The table below lists the mean nearest-neighbour distance, elastic constant C13 and Debye temperature of 12 crystals that contain tungsten, all calculated with MACE-MPA-0 in MACE.

```json
[
  {"crystal": "Al7Ni3WMo", "structure": "P312", "mean nearest-neighbour distance (Å)": 2.6129, "C13 (GPa)": 93, "elastic Debye temperature (K)": 408.03},
  {"crystal": "NbCr2WN2", "structure": "P4/nmm", "mean nearest-neighbour distance (Å)": 2.0655, "C13 (GPa)": 169, "elastic Debye temperature (K)": 468.12},
  {"crystal": "VWC2", "structure": "R3m", "mean nearest-neighbour distance (Å)": 1.9500, "C13 (GPa)": 180, "elastic Debye temperature (K)": 275.38},
  {"crystal": "Ta2RuW", "structure": "P4/mmm", "mean nearest-neighbour distance (Å)": 2.7791, "C13 (GPa)": 191, "elastic Debye temperature (K)": 350.32},
  {"crystal": "WMoN2", "structure": "P-3m1", "mean nearest-neighbour distance (Å)": 2.1747, "C13 (GPa)": 243, "elastic Debye temperature (K)": 641.09},
  {"crystal": "HfWS4", "structure": "I-4", "mean nearest-neighbour distance (Å)": 2.2892, "C13 (GPa)": 16, "elastic Debye temperature (K)": 137.69},
  {"crystal": "CoWGe", "structure": "P3_112", "mean nearest-neighbour distance (Å)": 2.5447, "C13 (GPa)": 193, "elastic Debye temperature (K)": 201.16},
  {"crystal": "HfTa2WC4", "structure": "R3m", "mean nearest-neighbour distance (Å)": 2.2254, "C13 (GPa)": 252, "elastic Debye temperature (K)": 551.36},
  {"crystal": "WMo3N4", "structure": "P-3m1", "mean nearest-neighbour distance (Å)": 2.1596, "C13 (GPa)": 251, "elastic Debye temperature (K)": 685.75},
  {"crystal": "HfWSi", "structure": "I4mm", "mean nearest-neighbour distance (Å)": 2.7168, "C13 (GPa)": 138, "elastic Debye temperature (K)": 283.55},
  {"crystal": "Co4WMo3", "structure": "P-6m2", "mean nearest-neighbour distance (Å)": 2.6033, "C13 (GPa)": 160, "elastic Debye temperature (K)": 304.82},
  {"crystal": "WMo2N3", "structure": "P-6m2", "mean nearest-neighbour distance (Å)": 2.1732, "C13 (GPa)": 246, "elastic Debye temperature (K)": 665.64}
]
```

On the whole, crystals with a higher Debye temperature also tend to have a higher elastic constant C13, although the trend is not without exceptions. Al7Ni3WMo and CoWGe run against this tendency. Although the Debye temperature of Al7Ni3WMo is higher, 408.03 K as against 201.16 K, its elastic constant C13 (93 GPa) is lower than that of CoWGe (193 GPa). Averaged over the 4 crystals that contain nitrogen, the Debye temperature is 615.15 K, whereas the remaining crystals average 314.04 K. Across the table, the Debye temperature ranges from 137.69 K for HfWS4 to 685.75 K for WMo3N4.